Films with (001) faces and their ionisation energy, surface energy and electron affinity

The table holds calculated ionisation energy, surface energy and electron affinity. It covers 12 films with (001) faces. The calculations used r2SCAN in VASP 6.6.1.

```
crystal           crystal structure    film  ionisation energy (eV)  surface energy (J/m²)  electron affinity (eV)
LiScO2(001)                P4_12_12   9.9 Å                   5.227                   1.35                     1.3
Rh2WO6(001)                P4_2/mnm  13.5 Å                   4.290                   1.65                     4.3
Rb2CuBr2Cl2(001)               Cmce   3.6 Å                   6.020                   0.15                     4.8
Sr2PdO3(001)                   Immm   6.4 Å                   3.016                   0.74                     2.4
SrZrO3(001)                    Pnma   5.8 Å                   5.568                   1.22                     1.7
Zn2CuAs2O8(001)                 P-1  12.6 Å                   7.779                   0.38                     6.2
InCl(001)                      Cmcm   9.0 Å                   5.400                   0.13                     3.2
PbS(001)                  rock salt  11.9 Å                   4.642                   0.18                     2.9
YbS(001)                  rock salt  14.1 Å                   5.079                   0.62                     2.5
PbO2(001)                    rutile   5.1 Å                   6.608                   1.41                     6.1
Ta2O5(001)                     C2/c   5.4 Å                   7.810                   1.74                     4.7
SiO2(001)                      C2/c  10.3 Å                   6.989                   2.38                     4.4
```

The ionisation energy is highest for Ta2O5(001), 7.810 eV, and lowest for Sr2PdO3(001), 3.016 eV. The electron affinity and the ionisation energy tend to rise together. A larger electron affinity usually comes with a higher ionisation energy. Not every pair fits. For Rh2WO6(001) the electron affinity is 4.3 eV and the ionisation energy is 4.290 eV. For SrZrO3(001) they are 1.7 eV and 5.568 eV. The ionisation energy of Rh2WO6(001) is lower, although its electron affinity is larger.